Here are 8 crystals that contain zinc with their density and elastic constant C12. Every value comes from a PET-OMat-S+D3(BJ) calculation run in UPET.

| crystal | density (g/cm³) | C12 (GPa) |
|---|---|---|
| Zn2Hg2TeSe2S (P3m1) | 6.702 | 41 |
| ZnCdHgTe3 (P3m1) | 6.457 | 34 |
| ZnTe (wurtzite) | 5.678 | 41 |
| Zn3CdTe2Se2 (P3m1) | 5.567 | 39 |
| MgZnCd2Te4 (P3m1) | 5.252 | 34 |
| CdZnS2 (P3m1) | 4.518 | 50 |
| ZnSnS3 (R-3) | 4.440 | 52 |
| ZnAl2Se4 (I-4) | 4.382 | 31 |

In this table, density and elastic constant C12 show no clear connection. With 4.440 g/cm³ and 4.382 g/cm³, ZnSnS3 and ZnAl2Se4 are almost twins in density. Their elastic constant C12 is another matter: 52 GPa for ZnSnS3, 31 GPa for ZnAl2Se4.